# Density and mean nearest-neighbour distance of crystals of three elements

Listed are 13 crystals of three elements with their density and mean nearest-neighbour distance, as calculated with LDA in SIESTA. The mean atomic mass is not a calculated result but follows from the formula.

| crystal | structure | density (g/cm³) | mean atomic mass (u) | mean nearest-neighbour distance (Å) |
|---|---|---|---|---|
| Sn2TeSe3 | P-3m1 | 6.3 | 100.32 | 2.802 |
| Ga2HgSe2 | R-3m | 6.5 | 99.60 | 2.662 |
| InAgSe2 | I4_1/amd | 7.4 | 95.16 | 2.767 |
| SiGe4Sn3 | P-43m | 5.3 | 84.34 | 2.510 |
| Hf4TiN5 | I4/mmm | 12.8 | 83.19 | 2.175 |
| Zn2SnSe3 | Immm | 6.5 | 81.06 | 2.657 |
| Cu2TeS | P4mm | 6.7 | 71.69 | 2.362 |
| InBAs2 | R3 | 5.3 | 68.87 | 2.161 |
| Sr4SO3 | Pm-3m | 4.7 | 53.82 | 2.674 |
| MgSn2O3 | P4/nmm | 5.1 | 51.62 | 2.151 |
| BaSrF4 | P4/nmm | 5.0 | 50.16 | 2.512 |
| CaPd4O8 | R-3m | 5.7 | 45.67 | 2.042 |
| SrAs2O6 | P-31m | 5.0 | 37.05 | 1.932 |

The mean nearest-neighbour distance ranges from 1.932 Å for SrAs2O6 to 2.802 Å for Sn2TeSe3. The mean nearest-neighbour distance and the mean atomic mass largely follow each other: a larger mean nearest-neighbour distance usually comes with a higher mean atomic mass. Against this tendency, Sr4SO3 has a larger mean nearest-neighbour distance than SiGe4Sn3 (2.674 Å against 2.510 Å) and still a lower mean atomic mass (53.82 u against 84.34 u). The mean nearest-neighbour distance of Zn2SnSe3 (2.657 Å) is close to that of Sr4SO3 (2.674 Å), yet their mean atomic mass differs clearly, 81.06 u against 53.82 u.